For 13 crystals of space group C2/m, the table gives the densities of states near the Fermi level calculated with LDA in GPAW. Structures used here come from an earlier relaxation with PBEsol. No calculation is involved in the mean atomic mass, which is taken from the formula.

\begin{tabular}{lrr}
\hline
crystal & mean atomic mass (u) & DOS within 0.2 eV of the Fermi level (states/eV per atom) \\
\hline
Pt6WMo2 & 171.8 & 0.6 \\
BiSbTe3 & 142.7 & 0.1 \\
AlGaSbAs & 73.3 & 0.3 \\
LiCuAgS2 & 48.5 & 0.3 \\
Co2CuRu & 70.6 & 1.5 \\
SiSnPb & 118.0 & 0.4 \\
W3Mo5 & 128.9 & 0.5 \\
Ru3Mo5 & 97.9 & 1.0 \\
Ti3Mo5 & 77.9 & 1.0 \\
CrWB8 & 32.2 & 0.1 \\
BiSbS3 & 85.4 & 0.2 \\
In3Au & 135.4 & 0.4 \\
Pt2WTe6 & 148.8 & 0.6 \\
\hline
\end{tabular}

There is no clear link between mean atomic mass and density of states near the Fermi level among these crystals. The 3 crystals that contain antimony have a mean density of states near the Fermi level of 0.2 states/eV per atom, the others one of 0.6 states/eV per atom.